### A table of change in volume per atom and substitution energy for tellurium-doped crystals

For 9 tellurium-doped crystals I computed the change in volume per atom and substitution energy with r2SCAN+SOC in the unnamed plane-wave code. The table gives the results.

\begin{tabular}{lrrrr}
\hline
crystal & crystal structure & defect & change in volume (\%) & substitution energy (eV) \\
\hline
SrCuO2 & P4/mmm & Te-doped, cell of 32 atoms & 3.136 & 0.485 \\
Mo3Se4 & R-3 & Te-doped, cell of 28 atoms & 0.736 & 0.542 \\
In2Ni3Se2 & R-3m & Te-doped, cell of 28 atoms & 1.484 & 0.881 \\
CaCuO2 & P4/mmm & Te-doped, cell of 32 atoms & 3.931 & 1.185 \\
CdP2 & Pna2\_1 & Te-doped, cell of 24 atoms & 3.456 & 1.497 \\
Zn2Si2As3P & C2 & Te-doped, cell of 32 atoms & 2.609 & 1.822 \\
NbS & NiAs type & Te-doped, cell of 36 atoms & 2.798 & 2.441 \\
SnO2 & Pa-3 & Te-doped, cell of 24 atoms & 2.366 & 3.400 \\
ZnO & wurtzite & Te-doped, cell of 36 atoms & 3.454 & 4.734 \\
\hline
\end{tabular}

Of all entries, Te-doped ZnO shows the highest substitution energy, at 4.734 eV, while the lowest substitution energy belongs to Te-doped SrCuO2, at 0.485 eV. There is no clear pattern connecting the change in volume per atom with the substitution energy in these data.